Please find below the Poisson's ratio and Young's modulus of 6 crystals of space group P2_1/m, which I calculated with PET-OMat-S in UPET.

| crystal | Poisson's ratio | Young's modulus (GPa) |
|---|---|---|
| HfTaNbN3 | 0.2963 | 336.75 |
| ScVB2 | 0.1716 | 326.95 |
| YSc2N3 | 0.1959 | 316.91 |
| NiIrGe2 | 0.3096 | 166.73 |
| Ti4CoNiCu2 | 0.3144 | 152.44 |
| Cu3Ag3Sn2 | 0.3811 | 60.22 |

At 0.3811, the Poisson's ratio of Cu3Ag3Sn2 is the highest in the table. That of ScVB2, at 0.1716, is the lowest. Crystals with a higher Young's modulus tend, on the whole, to have a lower Poisson's ratio. This does not hold for HfTaNbN3 and ScVB2. The Young's modulus of HfTaNbN3 is higher, at 336.75 GPa against 326.95 GPa, but its Poisson's ratio is higher, at 0.2963 against 0.1716.